For 13 crystals of space group Cm, the density, effective electron mass, longitudinal speed of sound and transverse speed of sound were calculated in the unnamed plane-wave code at the PBEsol level and are listed below.

| crystal | density (g/cm³) | electron mass (mₑ) | longitudinal speed of sound (km/s) | transverse speed of sound (km/s) |
|---|---|---|---|---|
| Cs2LiGaH5F | 3.8 | 0.4 | 2.78 | 1.683 |
| Al2GaCd3Sb3Te3 | 5.3 | 0.1 | 3.74 | 1.989 |
| Zn3HgSe4 | 6.2 | 0.1 | 3.83 | 1.930 |
| Cd6SeS5 | 5.0 | 0.1 | 4.06 | 1.856 |
| Mg4Zn2Te3S3 | 3.7 | 0.2 | 4.34 | 2.121 |
| Zn2AlAgSe3S | 5.0 | 0.1 | 4.47 | 2.223 |
| Al3GaGeSb2Te | 4.4 | 0.1 | 4.54 | 2.556 |
| Al3In3SbAs4P | 4.7 | 0.1 | 4.71 | 2.578 |
| Sc2AlIn3N6 | 5.4 | 0.2 | 6.40 | 3.150 |
| ScAl2In3N6 | 5.4 | 0.2 | 6.64 | 3.405 |
| AlGa3O6 | 5.4 | 0.3 | 7.23 | 3.825 |
| Sc2SiGeO7 | 3.8 | 2.2 | 7.67 | 3.906 |
| B4AsP3 | 3.6 | 0.3 | 10.05 | 6.503 |

By and large, transverse speed of sound increases along with longitudinal speed of sound across these crystals. One exception: Cd6SeS5 has the higher longitudinal speed of sound (4.06 km/s against 3.74 km/s for Al2GaCd3Sb3Te3), yet its transverse speed of sound (1.856 km/s) is lower than that of Al2GaCd3Sb3Te3 (1.989 km/s). The 3 crystals that contain scandium have a mean longitudinal speed of sound of 6.90 km/s. The others average 4.97 km/s. Of all entries, B4AsP3 has the highest longitudinal speed of sound at 10.05 km/s, while Cs2LiGaH5F has the lowest at 2.78 km/s.